The table lists the formation energy, shear modulus and volume per atom of 14 crystals of space group Cm, calculated with PET-MAD-S 1.6 in UPET 0.3.1.

| crystal | formation energy (eV/atom) | shear modulus (GPa) | volume per atom (Å³) |
|---|---|---|---|
| AlGaIn2B2As6 | -0.16 | 47 | 21.020 |
| Mg3Zn2Cd4Se9 | -1.02 | 19 | 26.515 |
| Al2In4As5N | -0.39 | 30 | 23.863 |
| Be6Te5S | -0.56 | 43 | 21.094 |
| Zn4Te2SeS | -0.72 | 27 | 24.739 |
| Cu2HgSiSeS3 | -0.47 | 27 | 19.997 |
| Hg10TeSe8S | -0.25 | 13 | 29.938 |
| Ca2Mg4As3N | -0.99 | 34 | 21.004 |
| Ti2TaNbSi8 | -0.48 | 96 | 14.344 |
| Zr5HfC3N3 | -1.43 | 139 | 12.472 |
| TiTa2VSi8 | -0.38 | 88 | 14.031 |
| ScAlIn2N4 | -0.88 | 63 | 13.895 |
| Ge5Sn7 | 0.07 | 26 | 30.205 |
| Al5In2Sb3AsP3 | -0.40 | 33 | 25.709 |

Ranking the crystals by volume per atom and by shear modulus gives broadly opposite orders, with a larger volume per atom usually meaning a lower shear modulus. Counter to this tendency, the shear modulus of Be6Te5S (43 GPa) is higher than that of Cu2HgSiSeS3 (27 GPa), even though the volume per atom of Be6Te5S is larger (21.094 Å³ vs 19.997 Å³). For the 3 crystals that contain silicon, the mean volume per atom comes to 16.124 Å³. The remaining crystals average 22.769 Å³. Of all entries, Ge5Sn7 reaches the largest volume per atom (30.205 Å³), while Zr5HfC3N3 shows the smallest (12.472 Å³).